## Crystals of three elements: band gaps

Calculations with LDA, run in FLEUR MaX-R8.1, supplied the band gaps of the 8 crystals of three elements collected in the table below. All values refer to crystal structures that were relaxed beforehand with PBE+D3(BJ). The mean atomic mass listed in the table is not a result of the calculations. It follows directly from the chemical formula.

| crystal | band gap (eV) | mean atomic mass (u) |
|---|---|---|
| Ga2Te2Se (R-3m) | 0.00 | 95 |
| VInTe4 (P2/m) | 0.00 | 113 |
| HfVSe4 (P-3m1) | 0.00 | 91 |
| WMoS4 (Pmma) | 0.69 | 68 |
| Ga2SeS (P3m1) | 0.90 | 63 |
| TiSnS4 (P3m1) | 0.29 | 49 |
| ZnSn3O4 (P4mm) | 1.02 | 61 |
| VGeSe4 (P-3m1) | 0.00 | 73 |

As a rule, crystals with a larger band gap here have a lower mean atomic mass, though the pattern is not without exceptions. The comparison between Ga2SeS and TiSnS4 breaks the pattern. The band gap is 0.90 eV for Ga2SeS and 0.29 eV for TiSnS4, but the mean atomic mass of Ga2SeS, 63 u, is higher than the 49 u found for TiSnS4. Taken as a group, the 3 crystals that contain vanadium reach an average band gap of 0.00 eV, whereas the rest average 0.58 eV.